Results: ionisation energy and minimum direct gap of films with (11-20) faces

For 14 films with (11-20) faces, we calculated the ionisation energy and minimum direct gap with r2SCAN in VASP, and the results are collected below.

| crystal | crystal structure | film | ionisation energy (eV) | minimum direct gap (eV) |
|---|---|---|---|---|
| BaAgAs(11-20) | P6_3/mmc | 9.1 Å | 3.43 | 0.696 |
| GeSnTeSe(11-20) | R3m | 10.5 Å | 4.78 | 0.867 |
| Pb5Se2S3(11-20) | R-3m | 4.2 Å | 4.95 | 1.954 |
| GaHgSbTe(11-20) | R3m | 8.9 Å | 5.04 | 1.141 |
| MgS2(11-20) | R-3m | 10.0 Å | 5.19 | 1.602 |
| InBP2(11-20) | P3m1 | 3.6 Å | 5.43 | 1.097 |
| CdHg2Te2Se(11-20) | P3m1 | 4.6 Å | 5.43 | 1.784 |
| InAlN2(11-20) | P3m1 | 6.6 Å | 5.45 | 1.223 |
| In5P3N2(11-20) | R3m | 3.9 Å | 5.60 | 1.869 |
| Al2InP3(11-20) | P3m1 | 6.0 Å | 5.69 | 0.897 |
| AlGa3InP5(11-20) | R3m | 3.9 Å | 5.90 | 2.432 |
| MgTe(11-20) | wurtzite | 11.4 Å | 6.14 | 3.306 |
| MgSe(11-20) | wurtzite | 6.3 Å | 6.29 | 3.390 |
| Al2O3(11-20) | R3m | 9.0 Å | 6.97 | 4.259 |

A higher ionisation energy tends to go with a larger minimum direct gap, although not in every case. This does not hold for Al2InP3(11-20) and Pb5Se2S3(11-20). The ionisation energy of Al2InP3(11-20) is higher (5.69 eV against 4.95 eV), but its minimum direct gap of 0.897 eV is smaller than the 1.954 eV of Pb5Se2S3(11-20). Of the crystals in the table, 3 contain magnesium. Their mean minimum direct gap is 2.766 eV, while that of the others is 1.656 eV.